PW91 calculations in VASP 6.6.1 gave the band gap, electron affinity and ionisation energy listed here for 10 films with (11-20) faces. Structures: relaxed with PBEsol before these calculations.

```json
[
  {"crystal": "GaInAs2(11-20)", "crystal structure": "R3m", "film": "4.2 Å", "band gap (eV)": 1.560, "electron affinity (eV)": 3.636, "ionisation energy (eV)": 5.20},
  {"crystal": "SiGe4Sn(11-20)", "crystal structure": "P3m1", "film": "8.2 Å, H-capped", "band gap (eV)": 0.973, "electron affinity (eV)": 3.585, "ionisation energy (eV)": 4.56},
  {"crystal": "AgInTe2(11-20)", "crystal structure": "R3m", "film": "9.2 Å", "band gap (eV)": 0.706, "electron affinity (eV)": 4.357, "ionisation energy (eV)": 5.06},
  {"crystal": "Si(11-20)", "crystal structure": "P6_3/mmc", "film": "9.6 Å, H-capped", "band gap (eV)": 1.346, "electron affinity (eV)": 3.489, "ionisation energy (eV)": 4.83},
  {"crystal": "Si3Ge(11-20)", "crystal structure": "R3m", "film": "9.7 Å, H-capped", "band gap (eV)": 1.043, "electron affinity (eV)": 3.638, "ionisation energy (eV)": 4.68},
  {"crystal": "SiGe3(11-20)", "crystal structure": "P3m1", "film": "11.9 Å, H-capped", "band gap (eV)": 0.925, "electron affinity (eV)": 3.537, "ionisation energy (eV)": 4.46},
  {"crystal": "MgZnTe2(11-20)", "crystal structure": "R3m", "film": "8.8 Å", "band gap (eV)": 2.139, "electron affinity (eV)": 3.423, "ionisation energy (eV)": 5.56},
  {"crystal": "VGaC2(11-20)", "crystal structure": "P6_3mc", "film": "5.0 Å", "band gap (eV)": 0.354, "electron affinity (eV)": 4.167, "ionisation energy (eV)": 4.52},
  {"crystal": "SiGeSn2(11-20)", "crystal structure": "R3m", "film": "4.2 Å, H-capped", "band gap (eV)": 1.686, "electron affinity (eV)": 3.345, "ionisation energy (eV)": 5.03},
  {"crystal": "Al2AsP(11-20)", "crystal structure": "R3m", "film": "5.9 Å", "band gap (eV)": 0.335, "electron affinity (eV)": 5.153, "ionisation energy (eV)": 5.49}
]
```

Where the band gap is larger, the electron affinity tends to be smaller. The trend fails for GaInAs2(11-20) against SiGe3(11-20). With the larger band gap (1.560 eV against 0.925 eV), GaInAs2(11-20) has the larger electron affinity (3.636 eV against 3.537 eV).